**Point defects in crystals that contain phosphorus: density of states near the Fermi level, change in volume per atom and distance to the site's neighbours**

The table lists 10 point defects in crystals that contain phosphorus with their density of states near the Fermi level, change in volume per atom and distance to the site's neighbours. I calculated all values with PBEsol in VASP.

```json
[
  {"crystal": "Al3Ga3PN5", "crystal structure": "P3m1", "defect": "Mg-doped, cell of 36 atoms", "DOS within 0.4 eV of the Fermi level (states/eV per atom)": 0.0, "change in volume (%)": 0.672, "mean distance to neighbours (Å)": 2.094},
  {"crystal": "Ga3SbP2", "crystal structure": "P3m1", "defect": "8.33% Zn", "DOS within 0.4 eV of the Fermi level (states/eV per atom)": 0.1, "change in volume (%)": -0.999, "mean distance to neighbours (Å)": 2.371},
  {"crystal": "TaNb3As2P2", "crystal structure": "Pmm2", "defect": "12.5% Si", "DOS within 0.4 eV of the Fermi level (states/eV per atom)": 0.3, "change in volume (%)": -0.217, "mean distance to neighbours (Å)": 2.569},
  {"crystal": "SnP", "crystal structure": "rock salt", "defect": "Cd-doped, cell of 32 atoms", "DOS within 0.4 eV of the Fermi level (states/eV per atom)": 0.3, "change in volume (%)": -0.706, "mean distance to neighbours (Å)": 2.757},
  {"crystal": "Cu3PTe4", "crystal structure": "I-42m", "defect": "Zn-doped, cell of 32 atoms", "DOS within 0.4 eV of the Fermi level (states/eV per atom)": 0.3, "change in volume (%)": 0.880, "mean distance to neighbours (Å)": 2.643},
  {"crystal": "BaNi2P4", "crystal structure": "I4/mmm", "defect": "Ca-doped, cell of 28 atoms", "DOS within 0.4 eV of the Fermi level (states/eV per atom)": 0.4, "change in volume (%)": -1.425, "mean distance to neighbours (Å)": 3.466},
  {"crystal": "NbP", "crystal structure": "WC type", "defect": "12.5% Cr, +1.5% biaxial strain in the (0001) plane", "DOS within 0.4 eV of the Fermi level (states/eV per atom)": 0.4, "change in volume (%)": -1.885, "mean distance to neighbours (Å)": 2.445},
  {"crystal": "WMoSb2P2", "crystal structure": "Cm", "defect": "25% Te", "DOS within 0.4 eV of the Fermi level (states/eV per atom)": 0.4, "change in volume (%)": 0.602, "mean distance to neighbours (Å)": 2.712},
  {"crystal": "BaIr2P2", "crystal structure": "I4/mmm", "defect": "10% As", "DOS within 0.4 eV of the Fermi level (states/eV per atom)": 0.5, "change in volume (%)": 0.678, "mean distance to neighbours (Å)": 2.491},
  {"crystal": "Fe2P", "crystal structure": "P-62m", "defect": "8.33% Ni", "DOS within 0.4 eV of the Fermi level (states/eV per atom)": 0.9, "change in volume (%)": -0.039, "mean distance to neighbours (Å)": 2.651}
]
```

The change in volume per atom is largest for Zn-doped Cu3PTe4 and smallest for NbP with 12.5% Cr, at 0.880 % and -1.885 % respectively. Across this table, knowing the change in volume per atom says little about the distance to the site's neighbours.